Calculated ionisation energy, band gap and electron affinity for films that contain aluminium

The table gives calculated ionisation energy, band gap and electron affinity for 14 films that contain aluminium. The calculations were done in VASP 6.6.1 at the r2SCAN level. Before these calculations, the crystal structures had been relaxed with PBEsol.

| crystal | crystal structure | film | ionisation energy (eV) | band gap (eV) | electron affinity (eV) |
|---|---|---|---|---|---|
| Al5InP6(010) | Cm | 17.6 Å | 5.907 | 1.447 | 4.5 |
| Y6Sc3Al3Se4O14(11-20) | – | 8 Å, Se at the surface | 7.062 | 2.927 | 4.1 |
| Al4GaAs5(100) | I-4 | 13.5 Å | 5.105 | 0.726 | 4.4 |
| AlInCu2O4(11-20) | R-3m | 6.1 Å | 4.617 | 0.564 | 4.1 |
| Al4GaSb5(100) | Imm2 | 8.7 Å | 5.023 | 0.901 | 4.1 |
| Y2ScAlO6(11-20) | P-6m2 | 3.5 Å | 6.143 | 4.115 | 2.0 |
| Al2BiAs(11-20) | R3m | 8.5 Å | 4.885 | 0.882 | 4.0 |
| Al2GaAsP2(100) | Imm2 | 11.7 Å | 5.727 | 1.421 | 4.3 |
| AlGa2In2P5(11-20) | R3m | 4.0 Å | 5.838 | 2.195 | 3.6 |
| AlN(110) | – | 9 Å, Al at the surface | 4.709 | 1.423 | 3.3 |
| AlGa3As2P2(11-20) | R3m | 5.9 Å | 5.510 | 0.526 | 5.0 |
| SrAl2Si2(11-20) | P-3m1 | 8.4 Å | 3.767 | 0.625 | 3.1 |
| Al2S3(0001) | R-3c | 5.4 Å | 6.190 | 2.392 | 3.8 |
| AlP(110) | – | 10 Å, P at the surface | 6.009 | 1.313 | 4.7 |

The ionisation energy ranges from 3.767 eV for SrAl2Si2(11-20) up to 7.062 eV for Y6Sc3Al3Se4O14(11-20). In general, the ionisation energy and the band gap go up together, although not in every case.

One case that goes against this is AlGa3As2P2(11-20) compared with AlN(110). With an ionisation energy of 5.510 eV against 4.709 eV, AlGa3As2P2(11-20) has the higher ionisation energy, but its band gap of 0.526 eV is smaller than the 1.423 eV of AlN(110). Although Y2ScAlO6(11-20) and Al2S3(0001) are very close in ionisation energy, at 6.143 eV and 6.190 eV, their band gaps of 4.115 eV and 2.392 eV are far apart.